# Overview of mean nearest-neighbour distance, transverse speed of sound and Young's modulus in crystals of space group Imm2

The values of mean nearest-neighbour distance, transverse speed of sound and Young's modulus shown here for 17 crystals of space group Imm2 come from PET-OMat-S+D3(BJ) calculations carried out in UPET 0.3.1.

```
crystal,mean nearest-neighbour distance (Å),transverse speed of sound (km/s),Young's modulus (GPa)
Ga2B3PN4,1.761,5.8,387.6
ScAlGaN3,2.068,5.1,345.2
YScInN3,2.292,4.1,258.1
In2B3PN4,1.833,4.0,231.9
Lu3NiPt2Bi3,2.772,2.0,131.6
Ga3AsP2,2.371,3.2,115.5
Al3Ga2As3P2,2.409,3.3,108.1
AlGa4In2P7,2.401,3.2,107.0
Al4GaAs5,2.455,3.1,100.7
AlGa4In2As7,2.502,2.5,84.7
AlGa2Sb2As,2.569,2.5,80.6
Al2In5As6P,2.562,2.4,75.4
Al2InSbAs2,2.523,2.5,72.7
Zn2HgSe2S,2.439,1.9,59.4
Mg5TeSeS3,2.503,2.3,41.5
Cd2HgTe2S,2.701,1.4,33.4
CsInP2S6,2.292,1.6,20.6
```

In this set, CsInP2S6 has the lowest Young's modulus, at 20.6 GPa, and Ga2B3PN4 the highest Young's modulus, at 387.6 GPa. On the whole, crystals with a higher transverse speed of sound also have a higher Young's modulus, though the trend is not strict.

This does not hold for Al4GaAs5 and Lu3NiPt2Bi3. The transverse speed of sound of Al4GaAs5 is higher (3.1 km/s against 2.0 km/s), but its Young's modulus of 100.7 GPa is lower than the 131.6 GPa of Lu3NiPt2Bi3. The mean Young's modulus is 305.7 GPa for the 4 crystals that contain nitrogen and 79.3 GPa for all the others.